Crystals of the CsCl type: volume per atom and shortest interatomic distance

For 10 crystals of the CsCl type we tabulate the volume per atom and shortest interatomic distance. These are computed results, obtained with PBE using the unnamed plane-wave code.

```
crystal,volume per atom (Å³),shortest distance (Å)
CsI,50.8,4.042
BiSb,29.5,3.373
SbP,20.7,2.994
NbAs,16.7,2.787
TiAs,16.3,2.768
VAs,14.5,2.658
TiS,14.2,2.645
ZnCu,13.0,2.567
AlNi,12.1,2.506
AlCo,11.6,2.470
```

The largest volume per atom in the table belongs to CsI, at 50.8 Å³, and the smallest to AlCo, at 11.6 Å³. Sorting the crystals by shortest interatomic distance gives exactly the same order as sorting them by volume per atom, without exception. Densities from PBE are usually slightly too low, because the volumes it gives are slightly larger than measured.